Point defects in crystals that contain carbon: substitution energy and distance to the site's neighbours

What follows is a table of 18 point defects in crystals that contain carbon. The substitution energy and distance to the site's neighbours given for each were calculated in Quantum ESPRESSO 7.5 with PBEsol.

| crystal | crystal structure | defect | substitution energy (eV) | mean distance to neighbours (Å) |
|---|---|---|---|---|
| Nb2AlC | P6_3/mmc | Si-doped, cell of 32 atoms | -0.10 | 2.9452 |
| TaW2Mo2C5 | P3m1 | Nb-doped, cell of 40 atoms | 0.18 | 2.2239 |
| Hf4C3N | Cmmm | B-doped, cell of 32 atoms | 3.26 | 2.3287 |
| Nb2CN | Amm2 | P-doped, cell of 24 atoms | 1.51 | 2.4134 |
| Hf2Mo2CN | Cmmm | P-doped, cell of 24 atoms | 3.16 | 2.3508 |
| Ti2C | I4_1/amd | N-doped, cell of 24 atoms | -2.25 | 2.0653 |
| C | diamond | B-doped, cell of 54 atoms | 1.27 | 1.5818 |
| MoSiC2 | P3m1 | B-doped, cell of 48 atoms | 0.34 | 2.0976 |
| TaNbSi2C4 | P3m1 | Ga-doped, cell of 32 atoms | 0.80 | 2.0479 |
| SiC | wurtzite | P-doped, −0.75% biaxial strain in the (0001) plane, cell of 36 atoms | 2.23 | 2.1502 |
| Hf3TiC4 | Pm-3m | Si-doped, cell of 32 atoms | 2.61 | 2.4356 |
| Si5C | I-4m2 | As-doped, cell of 30 atoms | -1.89 | 2.5026 |
| Zr3VC4 | Pm-3m | Ta-doped, cell of 32 atoms | -1.64 | 2.2984 |
| WSiC2 | P6_3mc | Al-doped, cell of 32 atoms | 0.34 | 2.0215 |
| Si3Ge2C | P3m1 | As-doped, cell of 24 atoms | -0.10 | 2.3609 |
| Ti4CN | I-4m2 | O-doped, cell of 30 atoms | -1.63 | 2.0885 |
| Nb2W3C2N3 | P3m1 | P-doped, cell of 40 atoms | 1.01 | 2.3277 |
| TiC | rock salt | Sc-doped, cell of 32 atoms | 1.32 | 2.2065 |

One looks in vain here for a clear link between the distance to the site's neighbours and the substitution energy. A similar distance to the site's neighbours does not mean a similar substitution energy, as N-doped Ti2C and Ga-doped TaNbSi2C4 show. Their distance to the site's neighbours is 2.0653 Å and 2.0479 Å, their substitution energy -2.25 eV and 0.80 eV. The distance to the site's neighbours spans a range from 1.5818 Å for B-doped C up to 2.9452 Å for Si-doped Nb2AlC.